The following table reports calculated maximum gap near the Fermi level, distance to the site's neighbours and change in volume per atom for 10 point defects in crystals that contain silicon, obtained with PBEsol in GPAW 26.7.0.

```
crystal    crystal structure                      defect  max. gap near the Fermi level (eV)  mean distance to neighbours (Å)  change in volume (%)
Si3GeO8                 Cmmm   P-doped, cell of 24 atoms                               0.692                           2.1312                   8.4
Si3N4                   P31c  Sb-doped, cell of 28 atoms                               1.623                           2.0237                   4.5
Zn4SiGeO8               P3m1   F-doped, cell of 28 atoms                               1.500                           1.6736                   3.4
Si2Ge                     Pm  Sb-doped, cell of 24 atoms                               0.265                           2.5881                   1.9
SiGe                    C2/m                    8.33% Sb                               0.403                           2.5937                   1.7
SiC                   P6_3mc  Se-doped, cell of 48 atoms                               0.448                           2.0444                   1.3
SiGe4SnN8               C2/m                     6.25% C                               0.940                           2.0339                   0.9
Si3Ge5                    Cm  Al-doped, cell of 32 atoms                               0.399                           2.4599                   0.7
SiGe4                   C2/m                    16.7% Ga                               0.215                           2.4337                   0.5
Si3Ge7                   R3m  Ga-doped, cell of 30 atoms                               0.227                           2.4437                   0.4
```

With a change in volume per atom of 8.4 %, P-doped Si3GeO8 stands at the upper end of the range, while Ga-doped Si3Ge7, at 0.4 %, marks the lower end. In general, the change in volume per atom increases with the maximum gap near the Fermi level, so that a larger maximum gap near the Fermi level mostly goes along with a larger change in volume per atom. This trend is not without exceptions. SiGe4SnN8 with 6.25% C has a larger maximum gap near the Fermi level than Sb-doped Si2Ge (0.940 eV against 0.265 eV), yet its change in volume per atom is smaller (0.9 % against 1.9 %).